For 6 point defects in crystals that contain potassium, maximum atomic spin moment and maximum gap near the Fermi level were computed with GPAW 26.7.0 at the LDA level and are collected below. Geometry relaxation had been carried out with r2SCAN before these calculations.

```
crystal  crystal structure                                     defect  max. spin moment of an atom (μB)  max. gap near the Fermi level (eV)
K2MoO4                C2/m                 Ba-doped, cell of 28 atoms                               0.5                                3.59
K2PtCl4             P4/mmm               Pt vacancy, cell of 27 atoms                               0.4                                1.78
K3I2Cl               P-3m1                 Te-doped, cell of 24 atoms                               0.3                                2.59
K2CO3                 C2/c                                      25% B                               0.2                                3.52
K6Si2O7             P2_1/c  K vacancy (site 2 of 3), cell of 29 atoms                               0.1                                3.60
KH               rock salt                H vacancy, cell of 31 atoms                               0.0                                2.22
```

Maximum gaps near the Fermi level range from 1.78 eV for the Pt vacancy in K2PtCl4 to 3.60 eV for the K vacancy in K6Si2O7. No clear relation between maximum gap near the Fermi level and maximum atomic spin moment is apparent in this table. The 3 crystals that contain oxygen have a mean maximum gap near the Fermi level of 3.57 eV, the others 2.20 eV. Despite similar maximum gaps near the Fermi level, 3.59 eV for Ba-doped K2MoO4 and 3.60 eV for the K vacancy in K6Si2O7, their maximum atomic spin moments differ clearly: 0.5 μB against 0.1 μB.